The volume per atom and band gap shown here for 11 crystals of space group P-42m come from r2SCAN calculations run in VASP 6.6.1. The mean atomic mass is not a calculated result but follows from the formula.

| crystal | mean atomic mass (u) | volume per atom (Å³) | band gap (eV) |
|---|---|---|---|
| ZrTi3O8 | 30.23 | 10.19 | 2.839 |
| Si5SnC2 | 35.39 | 15.44 | 0.000 |
| Y2GaInN4 | 52.30 | 15.74 | 0.841 |
| LiMgPdSn | 64.09 | 17.01 | 0.000 |
| Si6SnC | 37.40 | 18.67 | 0.000 |
| Zn3Cd3As4 | 83.31 | 22.97 | 0.000 |
| Zn4Te2SeS | 78.47 | 24.67 | 1.448 |
| Cd4Te2SeS | 101.98 | 31.01 | 0.920 |
| Hg4Te2SeS | 146.07 | 31.63 | 0.000 |
| CaCdSn6S8 | 70.08 | 32.49 | 0.410 |
| Cu2HgI4 | 119.33 | 33.60 | 0.545 |

Band gap falls at each step along Zn4Te2SeS 1.448 eV, Cd4Te2SeS 0.920 eV, Hg4Te2SeS 0.000 eV, where one element moves down its group. For this set of crystals, mean atomic mass and band gap vary without any clear connection.